**Table of volume per atom and density of states near the Fermi level: crystals that contain gold**

This table holds calculated volume per atom and density of states near the Fermi level for 7 crystals that contain gold. The method was revTPSS, and the program was VASP. Unlike the other columns, mean atomic mass is taken from the formula, not calculated.

\begin{tabular}{lrrrr}
\hline
crystal & structure & volume per atom (Å³) & DOS within 0.2 eV of the Fermi level (states/eV per atom) & mean atomic mass (u) \\
\hline
Cu5AuSn2 & Amm2 & 14.581 & 0.257 & 94 \\
Au5Sn & R32 & 17.812 & 0.265 & 184 \\
Ag5AuSn2 & Amm2 & 18.177 & 0.263 & 122 \\
Ca3AuN & Pm-3m & 22.443 & 0.534 & 66 \\
AuSn & NiAs type & 22.452 & 0.319 & 158 \\
In2Au & antifluorite & 23.300 & 0.335 & 142 \\
AuSn4 & Ccce & 24.750 & 0.446 & 134 \\
\hline
\end{tabular}

Of all entries, AuSn4 has the largest volume per atom (24.750 Å³) and Cu5AuSn2 the smallest (14.581 Å³). As a rule, though not in every case, the crystals with a higher density of states near the Fermi level also have a larger volume per atom. An exception is Ca3AuN. Its density of states near the Fermi level, 0.534 states/eV per atom, is higher than that of In2Au, 0.335 states/eV per atom, but its volume per atom, 22.443 Å³, is smaller than the 23.300 Å³ of In2Au.